Crystals that contain aluminium and their calculated minimum direct gap, mean nearest-neighbour distance and density

Calculations with PBEsol+D3(BJ) in SIESTA 5.4.2 supply the minimum direct gap, mean nearest-neighbour distance and density of 14 crystals that contain aluminium, and these values make up the table below.

\begin{tabular}{lrrr}
\hline
crystal & minimum direct gap (eV) & mean nearest-neighbour distance (Å) & density (g/cm³) \\
\hline
AlIn2P3 (P3m1) & 1.4 & 2.44 & 4.1 \\
Al2O3 (C2/m) & 4.9 & 1.79 & 3.6 \\
AlH3 (Pnnm) & 3.0 & 1.73 & 1.3 \\
BaAlSiH (P3m1) & 1.2 & 2.13 & 4.1 \\
Al3Ga2P5 (I-4m2) & 1.5 & 2.36 & 3.1 \\
AlGa3Sb4 (Cm) & 0.4 & 2.64 & 5.3 \\
Al3GaO6 (R3) & 4.8 & 1.87 & 4.7 \\
AlIn4Sb5 (Imm2) & 0.2 & 2.74 & 5.5 \\
Al2BAs3 (I-4m2) & 1.0 & 2.29 & 4.1 \\
Al2HgS4 (I-4) & 2.5 & 2.30 & 4.3 \\
Al3Ga2Sb5 (I-4m2) & 0.8 & 2.64 & 4.8 \\
Al3Ga2As5 (I-4m2) & 1.3 & 2.45 & 4.4 \\
Al2O3 (R3m) & 4.2 & 1.86 & 3.8 \\
AlGa3P4 (I-42m) & 1.5 & 2.35 & 3.7 \\
\hline
\end{tabular}

The largest mean nearest-neighbour distance in the table belongs to AlIn4Sb5 (2.74 Å), the smallest to AlH3 (1.73 Å). In most cases, the crystals whose mean nearest-neighbour distance is larger are those whose minimum direct gap is smaller. The tendency does not hold in every case. Compare Al3Ga2P5 and BaAlSiH: the former has the larger mean nearest-neighbour distance (2.36 Å against 2.13 Å), but its minimum direct gap is larger (1.5 eV against 1.2 eV). The series Al3Ga2P5 2.36 Å, Al3Ga2As5 2.45 Å, Al3Ga2Sb5 2.64 Å differs only in one element, taken from successive rows of the same group. Along it, the mean nearest-neighbour distance increases throughout.